The following table covers 14 crystals of space group C2/m that contain selenium and gives their mean nearest-neighbour distance and density of states near the Fermi level as calculated with PBEsol in VASP. We take the mean atomic mass from the formula. It is not a calculation result. These calculations do not establish that every crystal here can be made. Some exist only on paper.

| crystal | mean nearest-neighbour distance (Å) | DOS within 0.2 eV of the Fermi level (states/eV per atom) | mean atomic mass (u) |
|---|---|---|---|
| CdHg4Te3Se2 | 2.880 | 0.5 | 146 |
| Au3BiSe4 | 2.616 | 0.3 | 139 |
| Hg2Sn2Te3Se | 2.977 | 0.4 | 138 |
| NbPt2Te2Se4 | 2.580 | 0.8 | 117 |
| Cd2TeSe | 2.820 | 0.2 | 108 |
| In2Se3 | 2.622 | 0.1 | 93 |
| Cd5Se3S2 | 2.723 | 0.1 | 86 |
| NbMo2Se4 | 2.542 | 0.6 | 86 |
| Co3Se4 | 2.344 | 0.8 | 70 |
| Co2NiSe4 | 2.352 | 0.6 | 70 |
| Ni3Se4 | 2.390 | 0.5 | 70 |
| FeCo2Se4 | 2.346 | 0.7 | 70 |
| LiCuAgSe2 | 2.541 | 0.3 | 67 |
| Ti3Se4 | 2.537 | 0.8 | 66 |

Crystals with a higher mean atomic mass mostly have a larger mean nearest-neighbour distance as well. Compare Co3Se4 and Ti3Se4. The mean atomic mass of Co3Se4 is higher, 70 u against 66 u, yet its mean nearest-neighbour distance of 2.344 Å is smaller than the 2.537 Å of Ti3Se4.

The tendency also fails for Au3BiSe4 relative to Cd2TeSe. The mean atomic mass of Au3BiSe4 is higher, at 139 u against 108 u, but its mean nearest-neighbour distance is smaller, at 2.616 Å against 2.820 Å. The mean nearest-neighbour distance ranges from 2.344 Å for Co3Se4 up to 2.977 Å for Hg2Sn2Te3Se.